**Maximum atomic spin moments across crystals of space group P4/mmm**

The table below lists the maximum atomic spin moments of 9 crystals of space group P4/mmm, calculated with optB88-vdW in SIESTA. Atomic positions and cells were taken from a prior relaxation with PBE. No calculation lies behind the mean atomic mass, which is determined by the composition given in the formula.

\begin{tabular}{lrr}
\hline
crystal & mean atomic mass (u) & max. spin moment of an atom (μB) \\
\hline
V3Hg8Pd & 155.33 & 3.03 \\
Fe2PdPt & 103.30 & 2.94 \\
FeCo6Pt7 & 126.79 & 2.92 \\
La2TiFeO6 & 47.75 & 2.89 \\
V3Cd8Pd & 96.54 & 2.71 \\
Co2Ir2C & 102.86 & 1.37 \\
LaTiAl2O6 & 33.67 & 1.06 \\
Ni2CuIr & 93.29 & 0.50 \\
Al2CoRh & 53.95 & 0.20 \\
\hline
\end{tabular}

The maximum atomic spin moment ranges from 0.20 μB for Al2CoRh to 3.03 μB for V3Hg8Pd. As a rule, though with exceptions, a crystal whose maximum atomic spin moment is larger also has a higher mean atomic mass. Among the crystals that break the pattern are La2TiFeO6 and Co2Ir2C, where a larger maximum atomic spin moment for La2TiFeO6 (2.89 μB against 1.37 μB) goes with a lower mean atomic mass (47.75 u against 102.86 u). LaTiAl2O6 and Al2CoRh likewise run against the tendency, since LaTiAl2O6 combines the larger maximum atomic spin moment of the two, 1.06 μB versus 0.20 μB, with a mean atomic mass of 33.67 u that is lower than the 53.95 u found for Al2CoRh. Although Fe2PdPt and La2TiFeO6 are almost equal in maximum atomic spin moment (2.94 μB and 2.89 μB), they differ markedly in mean atomic mass (103.30 u and 47.75 u). Taking only the 3 crystals that contain iron, the maximum atomic spin moment averages 2.92 μB, whereas the others average 1.48 μB.